The table below lists the volume per atom and density of 11 crystals of space group P3m1. All values were calculated with PBE+D3 in CP2K.

```
crystal     volume per atom (Å³)  density (g/cm³)
AlGaPN                     15.78              3.7
MgZn5S6                    20.12              3.7
Ge4SeS7                    20.37              4.0
BaAlSiH                    20.85              3.8
Zn2SeS                     21.14              4.7
Zn2CdSe3                   24.75              5.4
SnSeS                      25.10              5.1
GaIn2As3                   27.25              5.3
Ga2InSbAs2                 27.50              5.3
Ga3Sb2As                   27.66              5.3
Zn2CdTe3                   30.82              5.6
```

- The density and the volume per atom mostly rise together in this table.
- Compare Zn2CdSe3 with GaIn2As3. The density is 5.4 g/cm³ for Zn2CdSe3 and 5.3 g/cm³ for GaIn2As3. The volume per atom, however, is 24.75 Å³ for Zn2CdSe3 and 27.25 Å³ for GaIn2As3, so it is smaller for Zn2CdSe3.
- Density is set by the mean atomic mass and the volume per atom alone. It is their quotient. In units of u and Å³, a factor of 1.6605 yields the density in g/cm³.
- Of the crystals in the table, 3 contain arsenic. Their volume per atom averages 27.47 Å³, against 22.37 Å³ for the others.